The table lists the formation energy, mean nearest-neighbour distance, density and effective electron mass of 13 crystals that contain zirconium. All values were calculated with r2SCAN in VASP 6.6.1.

| crystal | structure | formation energy (eV/atom) | mean nearest-neighbour distance (Å) | density (g/cm³) | electron mass (mₑ) |
|---|---|---|---|---|---|
| ZrGe2O6 | Immm | −1.920 | 1.9352 | 6.132 | 0.3 |
| ZrSi4C5 | R3m | −0.209 | 1.9150 | 3.813 | 0.3 |
| ZrHf2SiO8 | C222 | −3.497 | 1.9113 | 6.689 | 0.8 |
| Zr2SnPb3O9 | Cm | −2.390 | 2.1155 | 8.180 | 0.4 |
| BaCaZrHfO6 | Pm | −3.635 | 2.1508 | 6.396 | 0.7 |
| Zr3HfO8 | Pmm2 | −3.801 | 2.0679 | 7.160 | 0.9 |
| ZrGeO4 | P2_1 | −2.706 | 1.9056 | 5.925 | 0.6 |
| Zr2NbAlO8 | I-4 | −3.443 | 1.8921 | 5.585 | 1.4 |
| CaZrAl2O6 | P4/mmm | −3.279 | 1.9669 | 4.803 | 0.6 |
| ZrSiO4 | Pmma | −3.192 | 1.7226 | 2.203 | 1.0 |
| ZrGeO4 | P4/nbm | −2.805 | 1.8573 | 6.089 | 1.2 |
| ZrHf3Sn4S16 | P2/m | −1.098 | 2.5509 | 4.737 | 0.2 |
| ZrHfRu2N4 | P2/m | −0.957 | 2.1900 | 10.388 | 0.2 |

The mean nearest-neighbour distance and the effective electron mass tend to move in opposite directions. A crystal with a larger mean nearest-neighbour distance usually has a smaller effective electron mass. The trend does not hold for BaCaZrHfO6 and ZrSi4C5. BaCaZrHfO6 has a mean nearest-neighbour distance of 2.1508 Å and ZrSi4C5 one of 1.9150 Å. Still, the effective electron mass of BaCaZrHfO6 is larger: 0.7 mₑ against 0.3 mₑ.